The following table holds the minimum optical phonon frequency, maximum zone-centre phonon frequency without LO shift and lattice parameter a of 8 crystals with the half-Heusler structure. All values come from calculations with PET-OMat-S in UPET 0.3.1.

\begin{tabular}{lrrr}
\hline
crystal & min. optical phonon at Γ (cm⁻¹) & max. phonon at Γ, no LO shift (cm⁻¹) & a (Å) \\
\hline
CoSiC & -215 & 366.0 & 5.01 \\
PtSiC & 163 & 321.1 & 5.48 \\
LiCdN & 271 & 314.6 & 5.39 \\
NiRuSi & 215 & 276.1 & 5.51 \\
TiCoAs & 243 & 274.1 & 5.61 \\
HfPdSn & 143 & 180.6 & 6.36 \\
YPtBi & 108 & 153.1 & 6.75 \\
CdCuSb & 98 & 142.6 & 6.37 \\
\hline
\end{tabular}

Among the crystals, YPtBi reaches the largest lattice parameter a with 6.75 Å, while CoSiC shows the smallest lattice parameter a with 5.01 Å. Sorting by maximum zone-centre phonon frequency without LO shift, we find that the lattice parameter a mostly falls as the maximum zone-centre phonon frequency without LO shift rises. A comparison of PtSiC and LiCdN runs against this tendency. PtSiC has the higher maximum zone-centre phonon frequency without LO shift of the two (321.1 cm⁻¹ against 314.6 cm⁻¹), while its lattice parameter a (5.48 Å) is larger than that of LiCdN (5.39 Å). Averaging over the 3 crystals that contain silicon, we obtain a lattice parameter a of 5.33 Å. The remaining crystals average 6.10 Å. A negative value in the frequency column marks an imaginary mode. Where such a mode appears, the structure does not remain stable in this form.